The following table gives calculated values of maximum zone-centre phonon frequency without LO shift and band gap for 11 crystals that contain tellurium. All calculations used r2SCAN and were run in the unnamed plane-wave code.

\begin{tabular}{lrrr}
\hline
crystal & structure & max. phonon at Γ, no LO shift (cm⁻¹) & band gap (eV) \\
\hline
Li2CdSiTe4 & I-42m & 376 & 1.655 \\
Pb6TeSe5 & P-6m2 & 149 & 1.159 \\
In2CuAgTe4 & I-4 & 170 & 0.437 \\
Mg2AlAgTe4 & I-42m & 307 & 2.307 \\
ZnTe2O5 & Pbcn & 797 & 2.717 \\
Mg2ZnCd2Te5 & R3m & 279 & 1.566 \\
Mg5Te2S3 & R3m & 396 & 1.975 \\
MgPbTeSe & R3m & 201 & 0.871 \\
Mg4Te3S & Cm & 309 & 2.475 \\
Mg3CdTe4 & P-43m & 269 & 2.406 \\
CsNaTe & P4/nmm & 181 & 1.765 \\
\hline
\end{tabular}

Crystals with a higher maximum zone-centre phonon frequency without LO shift tend to have a larger band gap as well. The trend does not hold for every pair. Li2CdSiTe4 has the higher maximum zone-centre phonon frequency without LO shift (376 cm⁻¹ against 269 cm⁻¹), yet its band gap is smaller than that of Mg3CdTe4 (1.655 eV against 2.406 eV). The maximum zone-centre phonon frequency without LO shift ranges from 149 cm⁻¹ for Pb6TeSe5 to 797 cm⁻¹ for ZnTe2O5.